**Band gap and lattice parameter c of selected crystals of space group C2/c that contain nitrogen**

For 12 crystals of space group C2/c that contain nitrogen I calculated band gap and lattice parameter c with PBE. The runs were done in VASP 6.6.1, and the results are in the table. Note on the mass column: it is determined by the formula and involves no calculation.

```
crystal    mean atomic mass (u)  band gap (eV)   c (Å)
Mg3Ga2N4                   29.8           1.39  5.6405
Y2C2N4O                    30.4           3.47  5.8727
Y2InN3                     55.8           1.17  5.9564
Sc3AlInN5                  34.7           1.08  5.4969
Mg3In2N4                   39.8           0.18  5.9628
ZrTaNbN3                   67.9           0.00  5.4546
TiNbVN3                    39.0           0.00  5.2135
Y3InN4                     54.7           1.24  5.9630
ScAlInN3                   38.1           2.00  5.4932
Mg3Al2N4                   20.3           2.68  5.4818
Hf3NbN4                    85.6           0.00  5.5065
HfTiVN3                    53.2           0.00  5.2946
```

Band gap decreases steadily down the group: Mg3Al2N4 2.68 eV, Mg3Ga2N4 1.39 eV, Mg3In2N4 0.18 eV. Mean atomic mass and band gap run against each other here: a higher mean atomic mass mostly comes with a smaller band gap. Compare Y2InN3 with TiNbVN3: mean atomic mass 55.8 u against 39.0 u, so Y2InN3 has the higher mean atomic mass. Its band gap, 1.17 eV, is still larger than the 0.00 eV of TiNbVN3. Mean band gap: 0.00 eV for the 3 crystals that contain niobium, 1.47 eV for the remaining ones.

Band gaps from PBE are usually smaller than measured ones.